## The densities of states near the Fermi level of crystals that contain calcium compared

For this exercise we take 8 crystals that contain calcium and tabulate their densities of states near the Fermi level, values that were calculated with LAK using VASP 6.6.1. The calculations were done on structures relaxed beforehand with a separate method, PBEsol. Only the mean atomic mass does not stem from the calculations, since the formula already determines it.

```
crystal                    DOS within 0.2 eV of the Fermi level (states/eV per atom)  mean atomic mass (u)
CaTi2Pb2 (P4/nmm)                                                              1.206                110.04
CaPd5 (P6/mmm)                                                                 0.830                 95.36
CaPd2 (cubic Laves)                                                            0.484                 84.31
CaZn2SbN (Pmmm)                                                                0.242                 61.32
CaFe2As2 (I4/mmm)                                                              0.452                 60.32
CaTaO3 (cubic perovskite)                                                      0.233                 53.80
Ca2Ge (P6_3/mmc)                                                               0.057                 50.93
CaAl2 (cubic Laves)                                                            0.420                 31.35
```

The density of states near the Fermi level is highest for CaTi2Pb2, at 1.206 states/eV per atom, and lowest for Ca2Ge, at 0.057 states/eV per atom. Broadly speaking, the crystals with a higher mean atomic mass are also those with a higher density of states near the Fermi level, though the link is a tendency rather than a rule. A case that runs against it is CaTaO3, whose mean atomic mass of 53.80 u exceeds the 31.35 u of CaAl2, while its density of states near the Fermi level of 0.233 states/eV per atom is lower than the value for CaAl2, 0.420 states/eV per atom.